## Work function and density of states near the Fermi level computed for films that contain silver

Calculations with r2SCAN in VASP give the work function and density of states near the Fermi level of the 13 films that contain silver shown in the table. The crystal structures were relaxed beforehand with PBE.

```
crystal          crystal structure                     film  work function (eV)  DOS within 0.2 eV of the Fermi level (states/eV per atom)
Li2AgP(0001)              P6_3/mmc                   15.3 Å                 2.1                                                        0.1
SrAg2(110)                       –   8 Å, Ag at the surface                 3.2                                                        0.5
Ti2Ag(0001)                      –  14 Å, Ag at the surface                 3.7                                                        0.9
Ag3Hg2Pb5(110)                   –  13 Å, Hg at the surface                 4.1                                                        0.5
Al3Ag2(001)                   C2/m                   10.0 Å                 4.2                                                        0.4
InAg(100)                        –   7 Å, In at the surface                 4.2                                                        0.4
Al2Ag2Sn(001)                    –  10 Å, Sn at the surface                 4.3                                                        0.3
Al2CuAg2(010)                 Immm                    7.8 Å                 4.3                                                        0.4
Ni3Ag2Sn2(001)                C2/m                    5.1 Å                 4.4                                                        0.9
LiAg3Pd2H4(010)               Amm2                    9.2 Å                 4.5                                                        0.1
Ag3As(0001)               P6_3/mmc                    4.8 Å                 4.5                                                        0.3
Cu3AgPt(11-20)                 R3m                    4.1 Å                 4.6                                                        0.6
AgW2(11-20)              CdI2 type                    4.6 Å                 4.9                                                        0.9
```

Reading down the work function column, the largest value is that of AgW2(11-20), 4.9 eV, and the smallest value is that of Li2AgP(0001), 2.1 eV. No clear trend connects the work function with the density of states near the Fermi level for these crystals.